Computed bulk modulus, Young's modulus and density of crystals that contain silicon

For 12 crystals that contain silicon, the bulk modulus, Young's modulus and density given below were computed with VASP at the PBEsol level.

```
crystal	bulk modulus (GPa)	Young's modulus (GPa)	density (g/cm³)
SiPbS4 (I-4)	15.69	23.8	3.96
Ca2Si (antifluorite)	38.99	62.6	2.01
Ag2HgSiTe4 (I-42m)	48.48	40.0	6.48
Li4Al4SiGe3 (P-43m)	61.78	121.0	3.03
SiSn (NiAs type)	69.85	67.6	5.55
Si3Ge (P3m1)	87.54	144.1	3.16
ScIrSi3 (I4mm)	138.94	113.7	6.64
HfNiSi4 (R-3m)	143.73	185.2	6.35
InSiCN (P3m1)	172.18	249.3	5.59
TiSi3C4 (Amm2)	202.75	287.4	3.41
HfRuSi (Pnma)	208.77	237.3	11.00
Si3Ge2SnN8 (C2)	211.26	262.4	4.96
```

Among the crystals considered, TiSi3C4 has the highest Young's modulus (287.4 GPa), while SiPbS4 has the lowest (23.8 GPa). A higher Young's modulus is, for the most part, accompanied by a higher bulk modulus. This tendency is not without exceptions. Although Ca2Si has the higher Young's modulus (62.6 GPa against 40.0 GPa for Ag2HgSiTe4), its bulk modulus of 38.99 GPa is lower than that of Ag2HgSiTe4, 48.48 GPa.